For 15 crystals that contain cadmium, the formation energy, Poisson's ratio, longitudinal speed of sound and bulk modulus were computed at the MACE-MPA-0 level with MACE. The table gives the results.

\begin{tabular}{lrrrrr}
\hline
crystal & structure & formation energy (eV/atom) & Poisson's ratio & longitudinal speed of sound (km/s) & bulk modulus (GPa) \\
\hline
Ca4CdO5 & Immm & -2.72 & 0.242 & 6.813 & 106.2 \\
CdFeTe2 & P-4m2 & -0.08 & 0.350 & 3.318 & 41.4 \\
La2CdSi & Amm2 & -0.47 & 0.292 & 3.506 & 44.9 \\
MgTi2CdO6 & R3 & -2.73 & 0.323 & 6.710 & 141.9 \\
CdSe & wurtzite & -0.64 & 0.350 & 3.288 & 39.2 \\
CaCdAsBr & P-6m2 & -0.97 & 0.405 & 3.487 & 39.1 \\
MgZn3Cd2O6 & Cm & -1.61 & 0.371 & 5.205 & 107.2 \\
Cd4TeSe2S & Pmmm & -0.44 & 0.307 & 3.547 & 51.9 \\
CdHg3Te3S & Pmm2 & -0.24 & 0.336 & 2.832 & 36.7 \\
MgZn3Cd2S6 & P31m & -0.84 & 0.330 & 4.791 & 59.3 \\
Na4ZnCdS4 & I222 & -0.94 & 0.312 & 3.866 & 26.9 \\
Cd2Sn3O8 & C2/m & -1.63 & 0.349 & 4.879 & 104.9 \\
MgCdCu4Si2Se8 & Pm & -0.47 & 0.343 & 4.131 & 56.8 \\
Hf4Cd3SnO12 & Im-3 & -2.68 & 0.302 & 5.714 & 175.4 \\
BaSrCd2As4O14 & P1 & -1.83 & 0.301 & 4.352 & 57.6 \\
\hline
\end{tabular}

The formation energy and the longitudinal speed of sound tend to move in opposite directions. Where the formation energy is higher, the longitudinal speed of sound is mostly lower. An exception appears between MgCdCu4Si2Se8 (formation energy -0.47 eV/atom, longitudinal speed of sound 4.131 km/s) and CaCdAsBr (formation energy -0.97 eV/atom, longitudinal speed of sound 3.487 km/s). The formation energy is higher for MgCdCu4Si2Se8, but its longitudinal speed of sound is higher.

The formation energy is highest for CdFeTe2 at -0.08 eV/atom and lowest for MgTi2CdO6 at -2.73 eV/atom. Averaged over the 6 crystals that contain oxygen, the formation energy is -2.20 eV/atom. The remaining crystals average -0.57 eV/atom.